Mean nearest-neighbour distance and surface energy for films that contain scandium

The table below covers 14 films that contain scandium. For each one it gives the mean nearest-neighbour distance and surface energy as I computed them with PET-OMat-S+D3(BJ) in UPET.

| crystal | crystal structure | film | mean nearest-neighbour distance (Å) | surface energy (J/m²) |
|---|---|---|---|---|
| Sc3In2N5(100) | C2/m | 18.6 Å | 2.1750 | 3.144 |
| Y2Sc2InN5(100) | C2/m | 18.8 Å | 2.2278 | 2.987 |
| ScAlN2(10-10) | R-3m | 3.5 Å | 1.9521 | 2.589 |
| ScInN2(100) | C2/m | 9.7 Å | 2.1902 | 2.354 |
| ScNbSi2(010) | Pmn2_1 | 6.9 Å | 2.4964 | 2.152 |
| ScGaInN3(11-20) | P3m1 | 6.3 Å | 2.0461 | 2.071 |
| Sc2Al3InN6(10-10) | P31m | 4.9 Å | 1.9055 | 1.901 |
| ScIn2N3(100) | Cmc2_1 | 16.0 Å | 2.1050 | 1.673 |
| Sc4AlN5(010) | Immm | 6.6 Å | 2.1553 | 1.627 |
| Sc3Al2N5(010) | Immm | 8.9 Å | 2.1045 | 1.558 |
| Sc2O3(0001) | R-3c | 7.2 Å | 2.0374 | 1.553 |
| Sc4InN5(110) | I4/mmm | 6.8 Å | 2.2032 | 1.529 |
| LaScO3(001) | Pnma | 5.6 Å | 2.1009 | 1.409 |
| YSc3InN5(110) | I4mm | 4.6 Å | 2.1797 | 1.331 |

I can't see any clear relation between the mean nearest-neighbour distance and the surface energy in this table. I get the highest surface energy for Sc3In2N5(100), 3.144 J/m², and the lowest surface energy for YSc3InN5(110), 1.331 J/m². I find almost equal mean nearest-neighbour distance values for ScInN2(100) and Sc4InN5(110), 2.1902 Å and 2.2032 Å, but a clear gap in the surface energy, 2.354 J/m² against 1.529 J/m².